**Crystals that contain niobium: volume per atom and density**

For 20 crystals that contain niobium, the volume per atom and density were calculated with WC using Quantum ESPRESSO 7.5. The results are collected in the following table. The mean atomic mass is not a product of the calculations. It is fixed by the chemical formula.

| crystal | structure | volume per atom (Å³) | density (g/cm³) | mean atomic mass (u) |
|---|---|---|---|---|
| Na2TaNbO6 | Fm-3m | 12.28 | 5.62 | 41.6 |
| ZrNbN2 | P4/mmm | 11.20 | 7.86 | 53.0 |
| SrNbO3 | cubic perovskite | 13.04 | 5.82 | 45.7 |
| TaNbN | P4/nmm | 12.92 | 12.33 | 96.0 |
| ZrNbN2 | P3m1 | 13.96 | 6.31 | 53.0 |
| TaNb2 | cubic Laves | 18.21 | 11.15 | 122.3 |
| Nb3Sn | Cu3Au type | 18.34 | 9.00 | 99.4 |
| NbTe | NiAs type | 23.00 | 7.96 | 110.3 |
| NbCrN2 | Pmm2 | 9.35 | 7.68 | 43.2 |
| Na2TaNbO6 | R-3 | 11.93 | 5.79 | 41.6 |
| ZrNbN2 | I4_1/amd | 11.19 | 7.87 | 53.0 |
| NbAs | I4_1md | 17.32 | 8.05 | 83.9 |
| Cs2TaNbO6 | Fm-3m | 13.74 | 7.68 | 63.6 |
| TaNbC2 | P-6 | 12.02 | 10.29 | 74.5 |
| NbGe3 | I4/mmm | 16.91 | 7.63 | 77.7 |
| HfNbMo2C2 | P3m1 | 13.48 | 10.01 | 81.2 |
| Ta2Nb2CN | P3m1 | 13.58 | 11.69 | 95.6 |
| KNbO3 | R3m | 12.87 | 4.65 | 36.0 |
| ScNbO4 | P-4m2 | 10.40 | 5.37 | 33.6 |
| TaNbP2 | Imm2 | 15.60 | 8.93 | 84.0 |

Crystals with a larger volume per atom tend to have a higher mean atomic mass as well. The tendency does not hold for ZrNbN2 (P3m1) and TaNbN. Although the volume per atom of ZrNbN2 (P3m1) is larger (13.96 Å³, compared with 12.92 Å³), its mean atomic mass of 53.0 u is lower than the 96.0 u of TaNbN. The mean volume per atom is 12.03 Å³ among the 6 crystals that contain nitrogen and 14.94 Å³ among those that do not. A similar volume per atom does not imply a similar mean atomic mass: SrNbO3 (13.04 Å³) and TaNbN (12.92 Å³) have values of the mean atomic mass of 45.7 u and 96.0 u.

These results do not indicate whether every crystal listed can be prepared, and some are purely hypothetical.